Calculations with r2SCAN in VASP 6.6.1 gave the maximum atomic spin moments shown below for 10 crystals of four elements. Structural relaxation was done separately, with PBE+U, prior to these calculations. The mean atomic mass is given for reference. It comes from the formula, not from the calculations.

| crystal | structure | max. spin moment of an atom (μB) | mean atomic mass (u) |
|---|---|---|---|
| K2Na4Ni2O5 | P4_2/mnm | 1.35 | 28.27 |
| LiVHgF6 | P-31c | 1.83 | 41.38 |
| Rb3V2CrO8 | P-3m1 | 2.80 | 38.45 |
| CrCdAgF6 | P-31c | 2.87 | 42.92 |
| MnTl3Ag2F9 | Pmc2_1 | 2.93 | 70.32 |
| MnZnAg2F7 | Imma | 3.76 | 42.64 |
| SrNb2Fe2O9 | Aea2 | 4.01 | 37.79 |
| CsFeSiO4 | Pna2_1 | 4.06 | 40.12 |
| ZnFeAg2F7 | Ima2 | 4.27 | 42.72 |
| Mn2CrAs2O9 | Iba2 | 4.52 | 32.55 |

Of all entries, Mn2CrAs2O9 has the largest maximum atomic spin moment (4.52 μB). The smallest belongs to K2Na4Ni2O5 (1.35 μB). The mean atomic mass does not follow the maximum atomic spin moment in any clear way here. The 3 crystals that contain iron have a mean maximum atomic spin moment of 4.11 μB. The others average 2.87 μB.

Caveat: these results do not establish that every crystal here can be made. Some exist only on paper.